### Survey of formation energy, volume per atom and density in crystals that contain barium

This table brings together the formation energy, volume per atom and density of 11 crystals that contain barium. The numbers come from calculations with PET-OMAD-S in UPET. Unlike the other columns, the mean atomic mass is taken straight from the formula.

```
crystal,structure,formation energy (eV/atom),mean atomic mass (u),volume per atom (Å³),density (g/cm³)
BaSi2,R-3m,-0.286,64,26.476,4.045
Ba2ScTaS6,R-3,-1.745,69,23.241,4.951
BaCu4As2,R-3m,-0.343,77,17.397,7.382
BaNaAs,P-6m2,-0.718,78,30.168,4.316
Ba3WS6,Fm-3m,-1.256,79,28.314,4.622
BaGa5,P6/mmm,-0.294,81,21.816,6.165
Ba3Li,Fm-3m,0.102,105,47.603,3.653
BaSn3,P6_3/mmc,-0.522,123,30.641,6.686
Ba5Bi3,P6_3/mcm,-0.913,164,43.358,6.288
BaHgPb,C2/m,-0.561,182,32.245,9.357
BaPb3,R-3m,-0.405,190,32.656,9.648
```

The mean atomic mass and the volume per atom follow each other fairly well. A higher mean atomic mass usually means a larger volume per atom. An exception to this trend shows up with BaHgPb and Ba3Li. Although BaHgPb has the higher mean atomic mass of the two (182 u against 105 u), its volume per atom is smaller, at 32.245 Å³ against 47.603 Å³.

We also see an exception in BaCu4As2 compared with BaSi2. At 77 u, BaCu4As2 has a higher mean atomic mass than BaSi2 (64 u), but a smaller volume per atom (17.397 Å³ against 26.476 Å³). BaCu4As2 and BaNaAs have nearly the same mean atomic mass (77 u and 78 u), but their values of volume per atom differ clearly: 17.397 Å³ against 30.168 Å³.